# Crystals that contain caesium: formation energy and band gap

For 10 crystals that contain caesium, we calculated the formation energy and band gap. The calculations used PBE and were carried out in VASP. The mean atomic mass comes from the formula alone, not from the calculations.

```
crystal            formation energy (eV/atom)  band gap (eV)  mean atomic mass (u)
CsHgSb (P6_3/mmc)                     −0.3920           0.00                 151.8
Cs4LiAgBi2 (Amm2)                     −0.3866           0.59                 133.1
CsKNa2Au4 (Pmmm)                      −0.2475           0.00                 125.7
Cs2Se (Pnma)                          −1.0635           1.82                 114.9
Cs4SnPbSe6 (Cm)                       −0.8685           1.07                 110.9
Cs9K3In2As6 (Pm)                      −0.3867           0.39                  99.6
CsSn2Br5 (I4/mcm)                     −1.1560           2.44                  96.2
Cs2BrCl (P4mm)                        −1.8902           4.40                  95.3
CsRbBr8 (Pc)                          −0.8972           2.07                  85.8
Cs4VBiCl12 (R-3m)                     −1.5199           0.00                  67.6
```

The formation energy and the mean atomic mass mostly move together. A higher formation energy usually comes with a higher mean atomic mass. CsKNa2Au4 and CsHgSb break the pattern. The formation energy of CsKNa2Au4, −0.2475 eV/atom, is higher than the −0.3920 eV/atom of CsHgSb. Even so, its mean atomic mass is lower: 125.7 u against 151.8 u. Of all the crystals here, CsKNa2Au4 has the highest formation energy, at −0.2475 eV/atom. Cs2BrCl has the lowest, at −1.8902 eV/atom. Split the table in two. The 3 crystals that contain bromine average −1.3145 eV/atom in formation energy, and the remaining ones average −0.6950 eV/atom.